Here we give the density, maximum zone-centre phonon frequency without LO shift and mean nearest-neighbour distance of 12 crystals of four elements. The values come from SevenNet-l3i5 calculations in SevenNet 0.13.0. The calculations do not give the mean atomic mass. We obtain it from the formula.

| crystal | structure | density (g/cm³) | max. phonon at Γ, no LO shift (cm⁻¹) | mean nearest-neighbour distance (Å) | mean atomic mass (u) |
|---|---|---|---|---|---|
| Ti2Ni3PtSi2 | Pm | 8.3 | 357 | 2.4425 | 65.4 |
| ScRuBi2O6 | R3 | 8.2 | 621 | 2.1402 | 66.0 |
| Hg4TeSeS2 | Cm | 7.4 | 225 | 2.6474 | 134.1 |
| BaCaHf2O6 | Amm2 | 7.3 | 769 | 2.1597 | 63.0 |
| Zr2HfSiO8 | Pmmm | 6.0 | 860 | 1.9844 | 43.1 |
| GaIn3As2N2 | R3m | 6.0 | 518 | 2.2802 | 74.0 |
| SrZrCu4Si4 | P4mm | 5.7 | 351 | 2.4833 | 54.5 |
| Li2Pd3TeO8 | R-3m | 5.6 | 619 | 1.9916 | 42.1 |
| AlGaCu2O4 | P-3m1 | 5.5 | 760 | 1.8969 | 36.0 |
| BaCuSnSe4 | I4mm | 5.4 | 222 | 2.7595 | 90.8 |
| MgZn2CdO4 | P3m1 | 5.1 | 568 | 2.0172 | 41.4 |
| YScAlN3 | P3m1 | 4.9 | 701 | 2.2107 | 33.8 |

The mean nearest-neighbour distance and the maximum zone-centre phonon frequency without LO shift tend to move in opposite ways. A larger mean nearest-neighbour distance usually comes with a lower maximum zone-centre phonon frequency without LO shift. Among the departures from this tendency is BaCaHf2O6. Its mean nearest-neighbour distance of 2.1597 Å exceeds the 1.9916 Å of Li2Pd3TeO8, whereas its maximum zone-centre phonon frequency without LO shift (769 cm⁻¹) is higher than the 619 cm⁻¹ found for Li2Pd3TeO8. Compare Zr2HfSiO8 with MgZn2CdO4. Their mean nearest-neighbour distance is close, 1.9844 Å and 2.0172 Å. But the maximum zone-centre phonon frequency without LO shift is 860 cm⁻¹ for Zr2HfSiO8 and 568 cm⁻¹ for MgZn2CdO4.